## Table of mean nearest-neighbour distance, ionisation energy and minimum direct gap for films with (11-20) faces

Listed below are 10 films with (11-20) faces. For each, the mean nearest-neighbour distance, ionisation energy and minimum direct gap were obtained by calculation with PBE in the unnamed code.

| crystal | crystal structure | film | mean nearest-neighbour distance (Å) | ionisation energy (eV) | minimum direct gap (eV) |
|---|---|---|---|---|---|
| MgO(11-20) | wurtzite | 9.9 Å | 1.9514 | 5.67 | 3.110 |
| AlInBiAs(11-20) | R3m | 6.7 Å | 2.5955 | 4.64 | 0.418 |
| SrCeO3(11-20) | P3m1 | 9.6 Å | 2.1941 | 4.22 | 1.809 |
| Zn6Cd2TeS7(11-20) | – | 8 Å, Te at the surface | 2.3444 | 5.96 | 2.236 |
| Zn3Cd2Te2S3(11-20) | R3m | 4.2 Å | 2.4121 | 5.74 | 2.338 |
| Cs2O(11-20) | R-3m | 8.5 Å | 2.6640 | 2.04 | 0.655 |
| MgS2(11-20) | R-3m | 15.9 Å | 2.2591 | 5.16 | 1.143 |
| GeTe(11-20) | R3m | 6.3 Å | 2.6919 | 5.00 | 0.685 |
| Cd5Te4Se(11-20) | R3m | 6.9 Å | 2.7622 | 5.36 | 1.432 |
| MgCd2O3(11-20) | P3m1 | 3.5 Å | 1.9753 | 5.60 | 1.801 |

The ionisation energy and the minimum direct gap tend to rise together across the table. An exception is MgS2(11-20) compared with SrCeO3(11-20). Although MgS2(11-20) has the higher ionisation energy, 5.16 eV against 4.22 eV, its minimum direct gap of 1.143 eV is smaller than the 1.809 eV of SrCeO3(11-20).

A similar ionisation energy does not imply a similar minimum direct gap. For MgO(11-20) and MgCd2O3(11-20) the ionisation energy is 5.67 eV and 5.60 eV, while the minimum direct gap is 3.110 eV and 1.801 eV. Of all crystals listed, MgO(11-20) has the largest minimum direct gap (3.110 eV) and AlInBiAs(11-20) the smallest (0.418 eV).